## Crystals of the WC type: lattice parameter a, bulk modulus, density of states near the Fermi level and density

Below are the lattice parameter a, bulk modulus, density of states near the Fermi level and density of 7 crystals of the WC type. Each value comes from an r2SCAN calculation carried out in GPAW.

\begin{tabular}{lrrrr}
\hline
crystal & a (Å) & bulk modulus (GPa) & DOS within 0.2 eV of the Fermi level (states/eV per atom) & density (g/cm³) \\
\hline
AlP & 3.5685 & 95.61 & 0.3 & 2.9 \\
NbC & 3.0554 & 277.37 & 0.8 & 7.5 \\
TaP & 3.3215 & 209.26 & 0.1 & 11.1 \\
AlAg & 2.9264 & 105.27 & 0.2 & 6.8 \\
FeCo & 2.4376 & 306.65 & 1.7 & 9.5 \\
WC & 2.9116 & 398.67 & 0.1 & 15.6 \\
WGe & 3.2117 & 211.78 & 0.3 & 13.4 \\
\hline
\end{tabular}

The largest lattice parameter a belongs to AlP (3.5685 Å) and the smallest to FeCo (2.4376 Å). On the whole, the lattice parameter a is smaller where the bulk modulus is higher, although the rule is not strict. Not every pair fits, however. Compared with AlAg, WGe has the higher bulk modulus, 211.78 GPa against 105.27 GPa, and still its lattice parameter a of 3.2117 Å is larger than the 2.9264 Å of AlAg.